Listed below are 9 films with (100) faces that contain silicon, each with its work function and density of states near the Fermi level, all calculated with r2SCAN as implemented in GPAW 26.7.0.

```
crystal        crystal structure    film  work function (eV)  DOS within 0.2 eV of the Fermi level (states/eV per atom)
TiSi(100)                   Pnma  12.9 Å                 2.9                                                       0.47
HfVSi(100)                P4/nmm   3.6 Å                 3.9                                                       1.10
NbWSi4(100)                 Cmmm   6.9 Å                 4.2                                                       0.77
Mo2SiC(100)               Pmn2_1   4.5 Å                 4.3                                                       0.56
TiNiSiGe(100)             Pmn2_1   7.7 Å                 4.3                                                       0.47
PtIrSiGe(100)             Pmn2_1   3.6 Å                 4.8                                                       0.44
NiIrSi2(100)              Pmn2_1   5.2 Å                 4.9                                                       0.42
NiSi(100)                   Pmmn   5.9 Å                 5.0                                                       0.34
CoNiSi4(100)                Pmmn   7.5 Å                 5.1                                                       0.40
```

In general, the work function decreases as the density of states near the Fermi level increases, although the correspondence is not strict. NbWSi4(100) departs from this trend. Its density of states near the Fermi level is higher than that of TiSi(100) (0.77 states/eV per atom against 0.47 states/eV per atom), yet its work function is larger (4.2 eV against 2.9 eV).